Calculated lattice parameter c, elastic constant C11 and maximum zone-centre phonon frequency without LO shift for crystals of space group P6_3/m

Calculated values of lattice parameter c, elastic constant C11 and maximum zone-centre phonon frequency without LO shift for 9 crystals of space group P6_3/m follow. All runs used PBEsol in the unnamed plane-wave code.

| crystal | c (Å) | C11 (GPa) | max. phonon at Γ, no LO shift (cm⁻¹) |
|---|---|---|---|
| Ge3Sb4 | 4.3615 | 35 | 211.9 |
| BaMo3Te3 | 4.5586 | 72 | 259.1 |
| Si3Sb4 | 4.3089 | 48 | 336.2 |
| Ti4Al3 | 4.4887 | 208 | 353.2 |
| Sn3P4 | 4.0665 | 55 | 373.0 |
| Sn3N4 | 3.4360 | 143 | 760.7 |
| Si3As3N | 3.8316 | 110 | 832.2 |
| Ge3N4 | 3.0846 | 295 | 890.1 |
| Si3N4 | 2.9104 | 408 | 1040.2 |

The elastic constant C11 ranges from 35 GPa for Ge3Sb4 to 408 GPa for Si3N4. As a rule, a higher elastic constant C11 goes with a higher maximum zone-centre phonon frequency without LO shift in this table.

Compare Ti4Al3 and Si3As3N: the elastic constant C11 is 208 GPa against 110 GPa, the maximum zone-centre phonon frequency without LO shift 353.2 cm⁻¹ against 832.2 cm⁻¹, so Ti4Al3 combines a higher elastic constant C11 with a maximum zone-centre phonon frequency without LO shift that is lower. The 4 crystals that contain nitrogen have a mean elastic constant C11 of 239 GPa, the others one of 84 GPa. Moving one element down its group gives Si3N4 408 GPa, Ge3N4 295 GPa, Sn3N4 143 GPa. The elastic constant C11 falls throughout.